### Density, volume per atom and formation energy of crystals that contain indium, calculated values

The table lists the density, volume per atom and formation energy of 12 crystals that contain indium, calculated with SevenNet-0 in SevenNet 0.13.0. The mean atomic mass follows from the formula alone and does not depend on the calculations.

```
crystal,density (g/cm³),volume per atom (Å³),formation energy (eV/atom),mean atomic mass (u)
Sc2AlGaInN5 (Imm2),5.662,10.895,-0.92,37.1
Li2TaNb3In2N8 (C222),7.691,11.000,-0.61,51.0
Al3GaIn2N6 (Cm),5.158,12.457,-0.74,38.7
AlIn2Cu3O6 (C2/m),5.815,12.927,-1.44,45.3
YInSiGeO7 (P1),4.697,13.384,-2.46,37.9
Zn2In2O5 (P6_3/mmc),6.028,13.480,-1.48,48.9
ZnIn4SiN6 (Cm),6.224,14.157,-0.19,53.1
InNiPd (P4/nmm),9.563,16.203,-0.20,93.3
In2Cu3Sb (Amm2),7.827,19.165,0.12,90.3
In2CoAu (Cmmm),9.823,20.519,0.01,121.4
In2Au (R3m),9.826,24.032,-0.11,142.2
Al3InSbAs3 (Ima2),4.250,26.486,-0.35,67.8
```

Where the formation energy is higher, the mean atomic mass is usually higher too. The trend does not hold for Sc2AlGaInN5 and Zn2In2O5. Although the formation energy of Sc2AlGaInN5 is higher (−0.92 eV/atom compared with −1.48 eV/atom), its mean atomic mass is lower, at 37.1 u against 48.9 u. Crystals that contain oxygen, 3 in number, have a mean formation energy of −1.79 eV/atom, whereas the others have one of −0.33 eV/atom.